The following table gives calculated maximum atomic spin moment, volume per atom and formation energy for 13 crystals that contain iron. The calculations used PBE+U and were carried out in VASP 6.6.1.

```
crystal       structure  max. spin moment of an atom (μB)  volume per atom (Å³)  formation energy (eV/atom)
TlFePO4            C2/c                              3.75                  16.2                      -2.132
Ba3Mn3Fe2O12      P-62m                              3.99                  15.3                      -1.987
Al2FeF9           P-3m1                              4.47                  12.9                      -3.471
FeCo2As2O9         I4cm                              3.69                  14.8                      -1.434
Sr2YFe3O8        P4/mmm                              4.17                  12.8                      -2.589
Fe2Te3O8           C2/c                              3.74                  15.8                      -1.567
Sr2LaFe4O8         Cmmm                              4.06                  14.4                      -2.315
Y3FeO6           Cmc2_1                              4.17                  13.6                      -3.435
EuIn6Fe6           Immm                              6.79                  17.8                       0.039
VFeBiO5             P-1                              3.74                  14.7                      -2.011
Ba3Fe2Si4O14         C2                              4.28                  13.9                      -3.009
Rb2Fe3O4           C2/c                              3.69                  16.5                      -1.453
CdFeTe3O8            C2                              3.75                  17.1                      -1.549
```

Of the crystals listed, EuIn6Fe6 has the highest formation energy (0.039 eV/atom) and Al2FeF9 has the lowest formation energy (-3.471 eV/atom). The table shows a positive tendency between volume per atom and formation energy. A larger volume per atom mostly comes with a higher formation energy. TlFePO4 and FeCo2As2O9 go against this tendency. The volume per atom of TlFePO4 (16.2 Å³) is larger than that of FeCo2As2O9 (14.8 Å³), yet its formation energy (-2.132 eV/atom) is lower than the formation energy of FeCo2As2O9 (-1.434 eV/atom). Y3FeO6 and Sr2YFe3O8 form a further exception. Y3FeO6 has 13.6 Å³ for its volume per atom and Sr2YFe3O8 has 12.8 Å³, so the volume per atom of Y3FeO6 is larger. Even so, Y3FeO6 has a formation energy of -3.435 eV/atom, which is lower than the -2.589 eV/atom of Sr2YFe3O8.